Below are calculated values for 18 crystals that contain nickel. The table gives the density of states near the Fermi level and Fermi velocity, computed with WC in FLEUR. The structures used here were relaxed with PBE before these calculations were made. The mean atomic mass column is not computed. It is fixed by the chemical formula.

| crystal | structure | DOS within 0.2 eV of the Fermi level (states/eV per atom) | mean Fermi velocity (×10⁵ m/s) | mean atomic mass (u) |
|---|---|---|---|---|
| NiAuBi2 | P-3m1 | 0.48 | 6.03 | 168.4 |
| FeNiPdPt | Pmmm | 0.86 | 3.23 | 104.0 |
| NiPtSi | half-Heusler | 0.53 | 5.49 | 94.0 |
| NiCuAgSn | F-43m | 0.42 | 7.92 | 87.2 |
| NiPd | CsCl type | 1.53 | 2.69 | 82.6 |
| CoNiMo2 | Pmmm | 0.83 | 3.32 | 77.4 |
| ZrNiGe2 | Immm | 0.57 | 4.15 | 73.8 |
| Ni2RuGe | Heusler | 1.34 | 1.68 | 72.8 |
| Ni2Mo | I4/mmm | 0.78 | 1.82 | 71.1 |
| MnCoNiPd | Pmmm | 1.15 | 2.53 | 69.7 |
| AlNiCuAg | F-43m | 0.43 | 8.02 | 64.3 |
| Mn2CoNi | Pmm2 | 1.45 | 2.08 | 56.9 |
| VNi3 | I4/mmm | 0.70 | 2.63 | 56.8 |
| AlNiCu2 | P2/m | 0.45 | 5.33 | 53.2 |
| AlNiCu2 | Cmmm | 0.52 | 4.71 | 53.2 |
| Ni2Si | antifluorite | 0.71 | 4.32 | 48.5 |
| Al2NiCu | Cm | 0.24 | 8.10 | 44.1 |
| LiNiO2 | P4/mmm | 0.73 | 3.40 | 24.4 |

The Fermi velocity and the density of states near the Fermi level tend to move in opposite directions. A higher Fermi velocity usually comes with a lower density of states near the Fermi level. NiPd and Ni2Mo go against this. NiPd has a higher Fermi velocity (2.69 ×10⁵ m/s against 1.82 ×10⁵ m/s), yet its density of states near the Fermi level is higher (1.53 states/eV per atom against 0.78 states/eV per atom). The highest density of states near the Fermi level belongs to NiPd, at 1.53 states/eV per atom. The lowest belongs to Al2NiCu, at 0.24 states/eV per atom.

Some of these crystals exist only on paper. The calculations do not show whether all of them can be made.